Exercise: minimum direct gap, formation energy, effective hole mass and effective electron mass for a set of crystals of two elements

The table below lists the minimum direct gap, formation energy, effective hole mass and effective electron mass of 9 crystals of two elements, all calculated with PBE in GPAW.

| crystal | minimum direct gap (eV) | formation energy (eV/atom) | hole mass (mₑ) | electron mass (mₑ) |
|---|---|---|---|---|
| AgTe (Pnma) | 0.340 | -0.0424 | 0.786 | 0.198 |
| In2Se3 (Cc) | 0.616 | -0.5325 | 0.310 | 0.123 |
| Ga6Se7 (P2_1/m) | 0.782 | -0.4474 | 0.672 | 0.401 |
| Li2S3 (Cmc2_1) | 1.886 | -0.7064 | 1.379 | 0.610 |
| ZnS (zinc blende) | 2.019 | -0.8239 | 0.365 | 0.169 |
| TiO2 (I4_1/amd) | 2.424 | -3.0276 | 1.492 | 0.610 |
| CaS (rock salt) | 3.210 | -2.1654 | 0.510 | 0.434 |
| ZrO2 (Pbcn) | 4.271 | -3.4273 | 2.424 | 1.434 |
| KCl (rock salt) | 5.097 | -2.0035 | 1.784 | 0.455 |

At one end of the range of effective hole masses stands ZrO2, with 2.424 mₑ. At the other end is In2Se3, with 0.310 mₑ. As a general tendency, where the effective electron mass is larger, the effective hole mass is larger too. Compare CaS with AgTe: CaS has the larger effective electron mass, 0.434 mₑ as against 0.198 mₑ, and yet its effective hole mass (0.510 mₑ) is smaller than that of AgTe (0.786 mₑ).